I used the unnamed code with r2SCAN to calculate the volume per atom, effective hole mass and band gap of 14 crystals of space group Cmc2_1, and the table lists the results.

| crystal | volume per atom (Å³) | hole mass (mₑ) | band gap (eV) |
|---|---|---|---|
| In3As2P | 27.53 | 0.1 | 0.45 |
| Si2Ge3Sn | 23.43 | 0.1 | 0.49 |
| CdHg2S3 | 25.83 | 0.2 | 0.43 |
| Ag2SnSeS2 | 25.61 | 0.2 | 0.46 |
| Al3As2P | 22.07 | 0.4 | 2.18 |
| Ba2MgAs2 | 32.76 | 0.5 | 1.21 |
| Sr2YInTe5 | 34.77 | 0.5 | 1.27 |
| Ge2As2O | 21.67 | 0.6 | 1.06 |
| Mg2CdSeS2 | 24.63 | 0.7 | 2.95 |
| Ag2SiSe3 | 24.74 | 0.8 | 0.96 |
| Sc3BN4 | 11.49 | 1.1 | 1.15 |
| Mg2AsN3 | 11.97 | 1.3 | 3.26 |
| LuTaO4 | 13.00 | 1.9 | 4.04 |
| Li2SiO3 | 9.75 | 2.4 | 6.07 |

As a tendency, the effective hole mass and the volume per atom run in opposite directions: the crystals whose effective hole mass is larger mostly have a volume per atom that is smaller. The tendency does not hold for Ba2MgAs2 and Si2Ge3Sn. The effective hole mass is 0.5 mₑ for Ba2MgAs2 and 0.1 mₑ for Si2Ge3Sn, so it is larger for Ba2MgAs2, whereas the volume per atom of Ba2MgAs2 (32.76 Å³) is larger than that of Si2Ge3Sn (23.43 Å³). At 34.77 Å³, the volume per atom of Sr2YInTe5 is the largest in the set. The smallest volume per atom belongs to Li2SiO3, with 9.75 Å³.